**Calculated Young's modulus, bulk modulus and basal-plane thermal expansion coefficient at 300 K for crystals of three elements**

The values in the table were obtained from PBEsol calculations in Quantum ESPRESSO 7.5 and cover the Young's modulus, bulk modulus and basal-plane thermal expansion coefficient at 300 K of 7 crystals of three elements. No calculation was needed for the mean atomic mass, which followed from the formula.

| crystal | Young's modulus (GPa) | bulk modulus (GPa) | basal-plane thermal expansion coefficient at 300 K (×10⁻⁶/K) | mean atomic mass (u) |
|---|---|---|---|---|
| Hf3TiN4 (P4/mmm) | 433.03 | 285.31 | 7 | 79.9 |
| Sc3AlN4 (I4/mmm) | 397.58 | 219.26 | 14 | 27.2 |
| LiCoO2 (R-3m) | 231.14 | 159.57 | 8 | 24.5 |
| AlBAs2 (R3m) | 147.16 | 90.52 | 6 | 46.9 |
| BaCd2P2 (P-3m1) | 87.16 | 58.94 | 11 | 84.8 |
| PbSnS2 (R-3m) | 85.37 | 60.30 | 22 | 97.5 |
| RbAuTe (P6_3/mmc) | 37.18 | 31.64 | 9 | 136.7 |

The highest Young's modulus in the table was found for Hf3TiN4 (433.03 GPa), the lowest Young's modulus for RbAuTe (37.18 GPa). A higher bulk modulus tended to go with a higher Young's modulus in this set. PbSnS2 did not follow this tendency. Its bulk modulus was higher than that of BaCd2P2 (60.30 GPa against 58.94 GPa), yet its Young's modulus was lower, at 85.37 GPa against 87.16 GPa.